Crystals that contain sulfur: calculated density, volume per atom and band gap

For 8 crystals that contain sulfur, the density, volume per atom and band gap were obtained from BLYP calculations in VASP and are collected in the following table. The mean atomic mass was obtained from the formula and not from the calculations.

```
crystal      structure  mean atomic mass (u)  density (g/cm³)  volume per atom (Å³)  band gap (eV)
BeS        zinc blende                 20.54              2.3                14.925          3.487
Be4SeS3          P-43m                 26.40              2.8                15.667          3.004
Be2SeS           P-4m2                 32.26              3.3                16.432          2.860
Be4Se3S          P-43m                 38.13              3.7                17.220          2.936
ZrIn2S2N2        P-6m2                 59.00              5.1                19.072          0.000
ZnS        zinc blende                 48.72              3.8                21.280          1.776
Mg4CdS5            R3m                 36.99              2.5                24.423          2.196
MgScS2I          I-4m2                 52.06              3.0                28.381          1.970
```

The smallest band gap is obtained for ZrIn2S2N2, with 0.000 eV, and the largest for BeS, with 3.487 eV. In most cases, the band gap is smaller where the mean atomic mass is higher. An exception is found for Be4Se3S and Be2SeS. The mean atomic mass of Be4Se3S is higher (38.13 u against 32.26 u), yet its band gap is larger (2.936 eV against 2.860 eV). When the crystals are grouped, the 4 that contain beryllium show a mean band gap of 3.072 eV, while the remainder show 1.486 eV.